A look at the lattice parameter b, volume per atom and density of crystals of space group P2/c

Using the unnamed code and PBE, I worked out the lattice parameter b, volume per atom and density of 8 crystals of space group P2/c. The results are gathered in the table. The mean atomic mass in the table follows from the formula alone, not from any calculation.

| crystal | b (Å) | volume per atom (Å³) | density (g/cm³) | mean atomic mass (u) |
|---|---|---|---|---|
| TiTaV2C4 | 6.074 | 9.851 | 7.98 | 47.3 |
| MgWO4 | 5.757 | 11.294 | 6.67 | 45.4 |
| ScNbO4 | 5.752 | 11.891 | 4.70 | 33.6 |
| ScTaO4 | 5.749 | 11.915 | 6.73 | 48.3 |
| Al3Ag | 5.740 | 16.861 | 4.65 | 47.2 |
| HfSnO4 | 5.687 | 14.303 | 6.99 | 60.2 |
| DyTaO4 | 5.556 | 12.686 | 8.89 | 67.9 |
| Ni3Cu3Ir2 | 5.281 | 12.463 | 12.51 | 93.9 |

As a rule of thumb, the mean atomic mass and the lattice parameter b pull in opposite directions here: where the mean atomic mass is higher, the lattice parameter b tends to be smaller. The tendency does not hold for TiTaV2C4 compared with ScNbO4. Although the mean atomic mass of TiTaV2C4 is higher (47.3 u against 33.6 u), its lattice parameter b, 6.074 Å, is larger than the 5.752 Å of ScNbO4.